## Crystals that contain sulfur: calculated effective electron mass, effective hole mass and band gap

For 6 crystals that contain sulfur, the effective electron mass, effective hole mass and band gap given below were computed with SIESTA at the PBEsol+D3 level. All calculations were performed on structures previously relaxed at the PBE+D3(BJ) level. The mean atomic mass is not a computed quantity but follows directly from the chemical formula. The band gaps reported here, being computed with PBEsol+D3, are likely to be smaller than measured ones.

| crystal | structure | electron mass (mₑ) | hole mass (mₑ) | band gap (eV) | mean atomic mass (u) |
|---|---|---|---|---|---|
| Sn3Se2S4 | P-1 | 0.337 | 0.671 | 0.77 | 71 |
| Ga4Se3S | P-6m2 | 0.152 | 0.240 | 0.80 | 68 |
| GaIn3S4 | P3m1 | 0.146 | 0.271 | 0.79 | 68 |
| Se8S | P1 | 0.111 | 0.241 | 0.50 | 74 |
| In2SeS | P-3m1 | 0.089 | 0.160 | 0.49 | 85 |
| Al2Tl2Se3S | P3m1 | 0.086 | 0.190 | 0.59 | 91 |

The largest band gap in the table, 0.80 eV, belongs to Ga4Se3S, and the smallest, 0.49 eV, to In2SeS. The mean atomic mass generally runs counter to the band gap, being lower in crystals whose band gap is larger. A counterexample is given by Al2Tl2Se3S and Se8S. With a band gap of 0.59 eV, Al2Tl2Se3S exceeds Se8S (0.50 eV) in this respect, but its mean atomic mass, 91 u, is higher than the 74 u found for Se8S.